Crystals of three elements compared by density, density of states at the Fermi level and volume per atom

This memo covers 6 crystals of three elements. Their density, density of states at the Fermi level and volume per atom come from optB88-vdW calculations run in Quantum ESPRESSO and are given in the table that follows. The mean atomic mass follows from the formula, so it does not depend on the method used.

| crystal | density (g/cm³) | DOS at the Fermi level (states/eV per atom) | mean atomic mass (u) | volume per atom (Å³) |
|---|---|---|---|---|
| AlInC (half-Heusler) | 5.04 | 0.297 | 51.27 | 16.9 |
| Li2InPd (F-43m) | 6.00 | 0.379 | 58.78 | 16.3 |
| AlGaC (half-Heusler) | 4.25 | 0.307 | 36.24 | 14.2 |
| Li2AlPd (F-43m) | 4.33 | 0.376 | 36.82 | 14.1 |
| Li2GaPd (F-43m) | 5.61 | 0.368 | 47.51 | 14.1 |
| ZnAlC (half-Heusler) | 4.62 | 0.551 | 34.79 | 12.5 |

Of the crystals listed, AlInC has the largest volume per atom (16.9 Å³) and ZnAlC has the smallest volume per atom (12.5 Å³). Sorting by volume per atom and by mean atomic mass gives broadly similar orders, since crystals with a larger volume per atom tend to have a higher mean atomic mass. AlGaC and Li2GaPd go against this tendency. The volume per atom of AlGaC (14.2 Å³) is larger than that of Li2GaPd (14.1 Å³), yet its mean atomic mass (36.24 u) is lower than the mean atomic mass of Li2GaPd (47.51 u). Although the volume per atom of AlGaC (14.2 Å³) almost matches that of Li2GaPd (14.1 Å³), the mean atomic mass does not: 36.24 u against 47.51 u.